### A look at volume per atom, density and band gap across crystals of three elements

Below you'll find the volume per atom, density and band gap of 12 crystals of three elements. Everything was calculated in the unnamed code at the PBEsol+U level. The mean atomic mass is fixed by the formula alone and isn't an output of the calculations.

```
crystal  structure  mean atomic mass (u)  volume per atom (Å³)  density (g/cm³)  band gap (eV)
CuScO2    P6_3/mmc                  35.1                  12.6              4.6          3.104
LiScO2        R-3m                  21.0                  12.3              2.8          3.777
CaCrO4    I4_1/amd                  26.0                  13.5              3.2          2.257
Na3CuI4       R-3m                  80.0                  29.7              4.5          2.815
LiScO2    P6_3/mmc                  21.0                  12.3              2.8          3.775
V4N3O        Pm-3m                  32.7                   8.6              6.3          0.000
TiSiO4       F-43m                  23.3                  20.7              1.9          4.228
ZrTi3O8      I-42m                  30.2                  10.2              4.9          2.785
ScAuO2        R-3m                  68.5                  13.5              8.4          1.794
MgCuO2       P-6m2                  30.0                  10.9              4.6          0.000
SiGeO4        Cmmm                  27.5                   8.6              5.3          3.050
V2NO        P4/mmm                  33.0                   8.7              6.3          0.000
```

Density and band gap mostly pull in opposite directions in this table. SiGeO4 and CaCrO4 don't follow the trend. The density of SiGeO4 is 5.3 g/cm³, that of CaCrO4 3.2 g/cm³, yet SiGeO4 has the larger band gap: 3.050 eV against 2.257 eV. The range of density runs from 1.9 g/cm³ for TiSiO4 up to 8.4 g/cm³ for ScAuO2.